**Mean nearest-neighbour distance and formation energy of crystals of three elements**

This table covers 8 crystals of three elements. Listed are mean nearest-neighbour distance and formation energy, calculated at the rVV10 level with the unnamed plane-wave code.

\begin{tabular}{lrrr}
\hline
crystal & structure & mean nearest-neighbour distance (Å) & formation energy (eV/atom) \\
\hline
ScB2N3 & R32 & 1.5620 & -0.92 \\
VMoO5 & P4/n & 1.7401 & -2.30 \\
Pb3SeO6 & Cmcm & 2.0019 & -1.09 \\
Pt3Se2S4 & P-3m1 & 2.4716 & -0.42 \\
PtWSe4 & P2/m & 2.5727 & -0.17 \\
NbW3Se8 & Pmm2 & 2.5804 & -0.54 \\
ScInP2 & P4/mmm & 2.7171 & -0.64 \\
CdAuSb3 & I4mm & 2.8924 & 0.12 \\
\hline
\end{tabular}

In most pairs of crystals, the one with the larger mean nearest-neighbour distance also has the higher formation energy. ScInP2 and Pt3Se2S4 do not fit this pattern. Mean nearest-neighbour distance is larger for ScInP2 (2.7171 Å against 2.4716 Å), while its formation energy is lower (-0.64 eV/atom against -0.42 eV/atom). The largest mean nearest-neighbour distance in the table belongs to CdAuSb3 at 2.8924 Å, the smallest to ScB2N3 at 1.5620 Å.